**Crystals of space group P4/mmm that contain oxygen: minimum direct gap, effective electron mass, mean nearest-neighbour distance and density**

The minimum direct gap, effective electron mass, mean nearest-neighbour distance and density given here for 8 crystals of space group P4/mmm that contain oxygen came from LAK calculations run in VASP.

```
crystal,minimum direct gap (eV),electron mass (mₑ),mean nearest-neighbour distance (Å),density (g/cm³)
BaTiAl2O6,1.1,1.117,1.9927,5.31
BaHfAl2O6,3.1,0.616,2.0029,7.30
BaZrAl2O6,2.6,0.701,2.0117,5.87
ZrGe2SnO6,2.0,0.326,2.2021,5.42
SrCaZr2O6,4.4,0.542,2.2452,4.69
BaSrHf2O6,4.5,0.504,2.2514,7.81
BaCaZr2O6,4.3,0.545,2.2517,5.14
BaSrZr2O6,4.2,0.539,2.2680,5.61
```

Where the minimum direct gap was larger, the mean nearest-neighbour distance was mostly larger too. Not every pair followed it. BaHfAl2O6 had a larger minimum direct gap than ZrGe2SnO6 (3.1 eV against 2.0 eV), but a mean nearest-neighbour distance of 2.0029 Å, which was smaller than the 2.2021 Å of ZrGe2SnO6. The mean nearest-neighbour distance did not change in one direction along the series BaTiAl2O6 1.9927 Å, BaZrAl2O6 2.0117 Å, BaHfAl2O6 2.0029 Å, although only one element moved down its group. At the two ends of the range of mean nearest-neighbour distance stood BaSrZr2O6 with 2.2680 Å and BaTiAl2O6 with 1.9927 Å.